Computed formation energy and density, crystals that contain gold

Calculations with PBE in VASP gave the formation energy and density of the 11 crystals that contain gold in this table. The mean atomic mass follows directly from the formula and is not a calculated value.

| crystal | structure | formation energy (eV/atom) | mean atomic mass (u) | density (g/cm³) |
|---|---|---|---|---|
| Zr2AuSbO6 | P4/mmm | −1.9729 | 59.7 | 7.12 |
| LuAu2 | I4/mmm | −0.8534 | 189.6 | 15.48 |
| Li2AgAuPd2O4 | Pmm2 | −0.6825 | 59.6 | 7.69 |
| NiAgAu2Sn2 | Cmcm | −0.0843 | 133.0 | 11.16 |
| In2AgAuPd2 | P-6m2 | −0.2546 | 124.6 | 11.33 |
| CuAuSn2 | R3 | −0.1021 | 124.5 | 9.55 |
| Au6TeSCl2 | C2 | 0.0860 | 141.2 | 9.81 |
| InAuO | Cmme | −0.3225 | 109.3 | 8.41 |
| BaAu4P2 | R-3m | −0.2775 | 141.0 | 10.90 |
| MgAg2Au | Heusler | −0.2339 | 109.3 | 10.10 |
| Na2Au | I4/mcm | −0.2843 | 81.0 | 5.24 |

- Crystals with a higher mean atomic mass mostly have a higher density.
- Compare Au6TeSCl2 and In2AgAuPd2: Au6TeSCl2 has the higher mean atomic mass (141.2 u, 124.6 u), but the lower density (9.81 g/cm³, 11.33 g/cm³).
- The lower density of Au6TeSCl2 comes from the room its atoms take up: volume per atom 23.907 Å³, compared with 18.255 Å³ for In2AgAuPd2. This outweighs their greater mass.
- Those that contain oxygen, 3 in all, average 7.74 g/cm³ in density. The remaining crystals average 10.45 g/cm³.
- Of these, LuAu2 has the highest density (15.48 g/cm³) and Na2Au the lowest density (5.24 g/cm³).